For 11 crystals that contain calcium, the table gives the band gap, elastic constant C12 and effective hole mass as calculated with PBEsol. The calculations were run in Quantum ESPRESSO 7.5.

| crystal | structure | band gap (eV) | C12 (GPa) | hole mass (mₑ) |
|---|---|---|---|---|
| CaAs2C | R-3m | 0.535 | 24.85 | 0.17 |
| CaCo2Se4 | spinel | 0.552 | 77.54 | 1.78 |
| CaP2C | R-3m | 0.691 | 27.83 | 0.21 |
| CaAl2C2 | P-3m1 | 0.750 | 63.76 | 0.46 |
| Ca2SbI | R-3m | 1.009 | 18.49 | 0.45 |
| SrCa2Te3 | P-3m1 | 1.360 | 20.21 | 0.31 |
| SrCa2As2 | P-3m1 | 1.433 | 32.59 | 0.49 |
| SrCa2P2 | P-3m1 | 1.536 | 36.23 | 0.68 |
| CaLi2PbO4 | I-42m | 1.635 | 53.03 | 3.49 |
| SrCa2N2 | P-3m1 | 1.654 | 53.82 | 1.43 |
| Ca3SeS2 | P-6m2 | 1.744 | 35.23 | 0.67 |

The elastic constant C12 ranges from 18.49 GPa for Ca2SbI to 77.54 GPa for CaCo2Se4. As a general tendency, the elastic constant C12 and the effective hole mass rise together: crystals whose elastic constant C12 is higher usually have a larger effective hole mass. One exception is CaAl2C2 compared with SrCa2P2: its elastic constant C12 is higher, 63.76 GPa against 36.23 GPa, but its effective hole mass of 0.46 mₑ is smaller than the 0.68 mₑ of SrCa2P2. A further exception concerns CaAs2C and Ca2SbI. CaAs2C has the higher elastic constant C12 of the two (24.85 GPa against 18.49 GPa), yet its effective hole mass of 0.17 mₑ is smaller than the 0.45 mₑ of Ca2SbI. For CaLi2PbO4 the elastic constant C12 is 53.03 GPa, and for SrCa2N2 it is 53.82 GPa, which is almost the same. The effective hole mass, on the other hand, is 3.49 mₑ for CaLi2PbO4 and 1.43 mₑ for SrCa2N2. The series SrCa2N2 53.82 GPa, SrCa2P2 36.23 GPa, SrCa2As2 32.59 GPa differs only in one element, taken further down the same group each time. Along it, the elastic constant C12 decreases at every step.